Computed mean nearest-neighbour distances for crystals that contain hafnium

With PBEsol in VASP, the mean nearest-neighbour distances were calculated for 17 crystals that contain hafnium. The table collects the results. The column for mean atomic mass comes straight from the formula of each crystal, not from the calculations.

| crystal | structure | mean nearest-neighbour distance (Å) | mean atomic mass (u) |
|---|---|---|---|
| HfGe3O8 | P-42m | 1.837 | 44 |
| HfVIr2O8 | C222 | 1.942 | 62 |
| HfNbB4 | Immm | 2.013 | 52 |
| HfO2 | P2_12_12 | 2.045 | 70 |
| Hf3Ti3Al6C10 | P-3m1 | 2.085 | 44 |
| HfCrCN | P4/mmm | 2.162 | 64 |
| Sr2ZrHfO6 | P4/mcc | 2.174 | 54 |
| HfWN2 | C2/m | 2.201 | 98 |
| Ba2Sr2ZrHf3O12 | P4mm | 2.225 | 63 |
| HfTa2C3 | P2_1/m | 2.235 | 96 |
| Zr3HfNbN5 | Imm2 | 2.235 | 62 |
| Hf4CN3 | Cmmm | 2.252 | 96 |
| HfTi3Se8 | I-42m | 2.504 | 79 |
| ZrHfS4 | Pmmn | 2.524 | 66 |
| ZrHfPt2Ge2 | P-4m2 | 2.646 | 134 |
| HfCoSb | half-Heusler | 2.683 | 120 |
| HfIrSb | half-Heusler | 2.712 | 164 |

Of all entries, HfIrSb has the largest mean nearest-neighbour distance (2.712 Å) and HfGe3O8 the smallest (1.837 Å). A larger mean nearest-neighbour distance usually goes with a higher mean atomic mass in this table, with some exceptions. Not every pair follows this. ZrHfS4 has a larger mean nearest-neighbour distance than HfWN2, 2.524 Å against 2.201 Å, yet its mean atomic mass is lower: 66 u against 98 u.

Whether every crystal listed here can actually be made is not something these calculations show, and some are known only on paper.